# The formation energy and Debye temperature of crystals of space group Pm-3m that contain oxygen from calculation

Calculations with VASP 6.6.1 at the PBEsol level supply the formation energy and Debye temperature of the 20 crystals of space group Pm-3m that contain oxygen assembled in the table. Only the mean atomic mass is independent of the calculations, being determined by the formula alone.

```
crystal  formation energy (eV/atom)  elastic Debye temperature (K)  mean atomic mass (u)
Zn3CuO4                       −1.16                          476.3                  40.5
Ba4SO3                        −2.32                          285.6                  78.7
Sr4SeO3                       −2.31                          372.0                  59.7
Sr3SiO                        −1.37                          356.6                  61.4
BaCd3O4                       −1.31                          310.4                  67.3
Li3AuO                        −1.19                          342.2                  46.8
Ba3SnO                        −1.51                          228.3                 109.3
Sr3CdO4                       −2.37                          423.0                  54.9
Sc3GaO                        −1.63                          528.6                  44.1
Zn3CdO4                       −1.21                          438.3                  46.6
Ca3GeO                        −1.63                          474.2                  41.8
Sr3SnO                        −1.59                          308.7                  79.5
Ba3CdO4                       −2.14                          298.3                  73.5
Sr3PbO                        −1.53                          274.4                  97.2
Ca4S3O                        −2.24                          493.9                  34.1
CaCd3O4                       −1.59                          408.9                  55.2
Ca3SnO                        −1.71                          420.3                  51.0
Na3AuO                        −0.78                          260.4                  56.4
Cr3GaO                        −0.46                          608.5                  48.3
Li3BrO                        −1.79                          502.5                  23.3
```

In most of these crystals a higher Debye temperature is matched by a lower mean atomic mass, although this holds as a tendency rather than a rule. One departure from the trend concerns Sr3SnO and Na3AuO. Although the Debye temperature of Sr3SnO is higher, at 308.7 K compared with 260.4 K, its mean atomic mass is higher, 79.5 u against 56.4 u. Ba3SnO has the lowest Debye temperature in the table, 228.3 K, whereas that of Cr3GaO, 608.5 K, is the highest. Those 4 crystals in the table that contain barium show a mean Debye temperature of 280.6 K, the rest one of 418.1 K.